Films with (11-20) faces: minimum direct gap, ionisation energy, surface energy and electron affinity

For 18 films with (11-20) faces, we calculate the minimum direct gap, ionisation energy, surface energy and electron affinity with PBEsol, running the calculations in GPAW 26.7.0, and collect the results in the table below.

<table>
<tr><th>crystal</th><th>crystal structure</th><th>film</th><th>minimum direct gap (eV)</th><th>ionisation energy (eV)</th><th>surface energy (J/m²)</th><th>electron affinity (eV)</th></tr>
<tr><td>InCuSe2(11-20)</td><td>P3m1</td><td>6.1 Å</td><td>0.847</td><td>5.1</td><td>0.34</td><td>4.45</td></tr>
<tr><td>Cd2AsCl(11-20)</td><td>R3m</td><td>8.8 Å</td><td>0.850</td><td>5.2</td><td>0.15</td><td>4.38</td></tr>
<tr><td>Ge3Pb(11-20)</td><td>P3m1</td><td>4.2 Å</td><td>0.599</td><td>4.7</td><td>0.59</td><td>4.30</td></tr>
<tr><td>NaBiTe2(11-20)</td><td>R3m</td><td>5.2 Å</td><td>1.087</td><td>5.3</td><td>0.20</td><td>4.26</td></tr>
<tr><td>GaAlSb2(11-20)</td><td>R3m</td><td>10.9 Å</td><td>0.656</td><td>4.7</td><td>0.61</td><td>4.25</td></tr>
<tr><td>In2CS(11-20)</td><td>P3m1</td><td>3.8 Å</td><td>1.513</td><td>5.2</td><td>0.70</td><td>4.08</td></tr>
<tr><td>Cd2AsI(11-20)</td><td>R3m</td><td>9.0 Å</td><td>1.192</td><td>5.2</td><td>0.21</td><td>4.00</td></tr>
<tr><td>CuCl(11-20)</td><td>wurtzite</td><td>7.5 Å</td><td>1.354</td><td>5.3</td><td>0.06</td><td>3.99</td></tr>
<tr><td>AlIn2P2N(11-20)</td><td>P3m1</td><td>3.8 Å</td><td>1.884</td><td>5.6</td><td>0.61</td><td>3.80</td></tr>
<tr><td>InAlSb2(11-20)</td><td>P3m1</td><td>4.5 Å</td><td>1.429</td><td>5.2</td><td>0.43</td><td>3.79</td></tr>
<tr><td>LiAlS2(11-20)</td><td>P3m1</td><td>9.4 Å</td><td>2.479</td><td>6.0</td><td>0.33</td><td>3.75</td></tr>
<tr><td>Mg2ZnS3(11-20)</td><td>P-3m1</td><td>7.3 Å</td><td>1.606</td><td>5.3</td><td>0.79</td><td>3.70</td></tr>
<tr><td>AlIn2Sb2As(11-20)</td><td>P3m1</td><td>4.4 Å</td><td>1.483</td><td>5.1</td><td>0.44</td><td>3.70</td></tr>
<tr><td>MgSnPbSe3(11-20)</td><td>P3m1</td><td>8.3 Å</td><td>1.356</td><td>4.8</td><td>0.36</td><td>3.66</td></tr>
<tr><td>In3As2P(11-20)</td><td>P3m1</td><td>4.2 Å</td><td>1.661</td><td>5.2</td><td>0.49</td><td>3.63</td></tr>
<tr><td>Tl3AsSe3(11-20)</td><td>R3m</td><td>9.8 Å</td><td>1.028</td><td>4.7</td><td>0.26</td><td>3.63</td></tr>
<tr><td>LuCuS2(11-20)</td><td>P3m1</td><td>5.7 Å</td><td>1.450</td><td>4.7</td><td>0.86</td><td>3.48</td></tr>
<tr><td>NaScO2(11-20)</td><td>R-3m</td><td>7.9 Å</td><td>2.965</td><td>4.5</td><td>1.61</td><td>1.49</td></tr>
</table>

The largest minimum direct gap belongs to NaScO2(11-20) (2.965 eV) and the smallest to Ge3Pb(11-20) (0.599 eV). Where the minimum direct gap is larger, the electron affinity tends to be smaller. With a minimum direct gap of 1.513 eV, In2CS(11-20) outranks Tl3AsSe3(11-20) at 1.028 eV. Its electron affinity, however, comes out larger: 4.08 eV for In2CS(11-20) against 3.63 eV for Tl3AsSe3(11-20). A further counterexample comes from LiAlS2(11-20) and LuCuS2(11-20). LiAlS2(11-20) carries the larger minimum direct gap (2.479 eV against 1.450 eV), and still its electron affinity comes out larger, at 3.75 eV compared with 3.48 eV for LuCuS2(11-20).